What follows is a table of 10 crystals that contain silicon with their shear modulus and formation energy, each value calculated with MACE-MPA-0 in MACE.

```
crystal     structure  shear modulus (GPa)  formation energy (eV/atom)
NbWMoSi6         Imm2               162.61                       -0.44
SiGe2SnO8        Cmmm               129.27                       -1.99
ZrNbCo4Si4       C2/m               116.61                       -0.69
TiSiSn2O8          Pm               102.30                       -2.31
TiTaSi           Ima2                94.26                       -0.62
HfMo2SiC2        P3m1                84.03                       -0.27
NbWSiC         P4/mmm                80.89                        0.38
PdPt3Si4       Pmc2_1                65.63                       -0.66
Ti2NbSiC4        P3m1                51.15                       -0.07
Si3CO8             C2                48.33                       -2.43
```

Of all the crystals in the table, NbWSiC has the highest formation energy, at 0.38 eV/atom, while Si3CO8 has the lowest, at -2.43 eV/atom. As far as this table goes, the formation energy shows no clear dependence on the shear modulus. The 3 crystals that contain oxygen have a mean formation energy of -2.24 eV/atom, while the others average -0.34 eV/atom. Calculations of this kind don't show whether all of these crystals can actually be made, and some of them exist only on paper.